The maximum gap near the Fermi level and change in volume per atom reported here for 17 point defects in crystals that contain oxygen are calculated values. I obtained them with r2SCAN0, as implemented in the unnamed code, and list them in the table.

```json
[
  {"crystal": "Ba3V2O8", "crystal structure": "R-3m", "defect": "3.12% P", "max. gap near the Fermi level (eV)": 2.71, "change in volume (%)": 3.494},
  {"crystal": "Sc2O3", "crystal structure": "C2/m", "defect": "Se-doped, cell of 45 atoms", "max. gap near the Fermi level (eV)": 4.96, "change in volume (%)": 3.318},
  {"crystal": "Ba3SrTa2O9", "crystal structure": "P6_3/m", "defect": "Se-doped, cell of 30 atoms", "max. gap near the Fermi level (eV)": 4.42, "change in volume (%)": 3.296},
  {"crystal": "GeO2", "crystal structure": "P4_2/mnm", "defect": "Na-doped, cell of 48 atoms", "max. gap near the Fermi level (eV)": 2.46, "change in volume (%)": 2.767},
  {"crystal": "NbGaO4", "crystal structure": "C2/m", "defect": "Sn-doped, cell of 36 atoms", "max. gap near the Fermi level (eV)": 3.88, "change in volume (%)": 2.203},
  {"crystal": "Bi2SiO5", "crystal structure": "Cmc2_1", "defect": "Ge-doped, cell of 32 atoms", "max. gap near the Fermi level (eV)": 5.13, "change in volume (%)": 1.712},
  {"crystal": "CaNi4O8", "crystal structure": "R-3m", "defect": "S-doped, cell of 26 atoms", "max. gap near the Fermi level (eV)": 2.56, "change in volume (%)": 1.577},
  {"crystal": "ZnGa2O4", "crystal structure": "spinel", "defect": "Cd-doped, cell of 56 atoms", "max. gap near the Fermi level (eV)": 5.56, "change in volume (%)": 1.306},
  {"crystal": "ZrSiO4", "crystal structure": "I4_1/amd", "defect": "H-doped, cell of 36 atoms", "max. gap near the Fermi level (eV)": 5.05, "change in volume (%)": 0.931},
  {"crystal": "AlAgO2", "crystal structure": "Pna2_1", "defect": "Ga-doped, cell of 32 atoms", "max. gap near the Fermi level (eV)": 3.40, "change in volume (%)": 0.787},
  {"crystal": "Ca2PtO4", "crystal structure": "Pbam", "defect": "N-doped, cell of 28 atoms", "max. gap near the Fermi level (eV)": 3.55, "change in volume (%)": 0.390},
  {"crystal": "InGaZnO4", "crystal structure": "R3m", "defect": "Li-doped, cell of 49 atoms", "max. gap near the Fermi level (eV)": 2.48, "change in volume (%)": 0.061},
  {"crystal": "Ta2VO6", "crystal structure": "P4_2/mnm", "defect": "Nb-doped, cell of 36 atoms", "max. gap near the Fermi level (eV)": 2.47, "change in volume (%)": -0.077},
  {"crystal": "PbTiO3", "crystal structure": "P4mm", "defect": "Sc-doped, cell of 40 atoms", "max. gap near the Fermi level (eV)": 2.29, "change in volume (%)": -0.106},
  {"crystal": "Ag3SO4F", "crystal structure": "P-43m", "defect": "Na-doped, cell of 36 atoms", "max. gap near the Fermi level (eV)": 3.77, "change in volume (%)": -0.803},
  {"crystal": "YGaO3", "crystal structure": "Pnma", "defect": "Al-doped, cell of 40 atoms", "max. gap near the Fermi level (eV)": 7.57, "change in volume (%)": -0.832},
  {"crystal": "WO3", "crystal structure": "P4/ncc", "defect": "Rh-doped, cell of 32 atoms", "max. gap near the Fermi level (eV)": 1.45, "change in volume (%)": -0.899}
]
```

In this set, the maximum gap near the Fermi level is largest for Al-doped YGaO3 and smallest for Rh-doped WO3, at 7.57 eV and 1.45 eV respectively. Knowing the maximum gap near the Fermi level of a crystal here gives no clear indication of its change in volume per atom.